### Crystals of the Cu3Au type: Debye temperature and lattice parameter a

We ran PBEsol calculations in VASP for 9 crystals of the Cu3Au type. The table shows the resulting Debye temperature and lattice parameter a.

```
crystal,elastic Debye temperature (K),a (Å)
SrPb3,166,4.94
LaPb3,161,4.88
CaTl3,139,4.77
LaIn3,232,4.71
ZrPt3,344,4.00
Pt3Ru,341,3.88
CuRh3,428,3.74
Ni3Au,363,3.64
Co3Rh,488,3.57
```

In most cases, the crystal with the larger lattice parameter a has the lower Debye temperature. SrPb3 is an exception. Its lattice parameter a is larger than that of CaTl3 (4.94 Å against 4.77 Å), but its Debye temperature is higher (166 K against 139 K). Of all crystals here, Co3Rh has the highest Debye temperature (488 K) and CaTl3 the lowest Debye temperature (139 K).